# Calculated effective electron mass, transverse speed of sound and lattice parameter c for crystals of space group I-42d that contain arsenic

Here are 6 crystals of space group I-42d that contain arsenic with their effective electron mass, transverse speed of sound and lattice parameter c. These values come from PBEsol calculations run in GPAW.

```
crystal  electron mass (mₑ)  transverse speed of sound (km/s)   c (Å)
SrSiAs2               0.377                             2.120   7.849
MgGeAs2               0.067                             2.442  11.062
CdSiAs2               0.050                             2.534  10.990
MgSiAs2               0.342                             2.740  10.626
ZnSiAs2               0.341                             3.062  10.934
BeGeAs2               0.299                             3.295  10.849
```

Looking down the columns, crystals with a larger lattice parameter c usually show a smaller effective electron mass. MgGeAs2 and CdSiAs2 go against the trend. The lattice parameter c is larger for MgGeAs2 (11.062 Å versus 10.990 Å), but the effective electron mass of MgGeAs2 (0.067 mₑ) is larger than that of CdSiAs2 (0.050 mₑ). The effective electron mass ranges from 0.050 mₑ for CdSiAs2 up to 0.377 mₑ for SrSiAs2.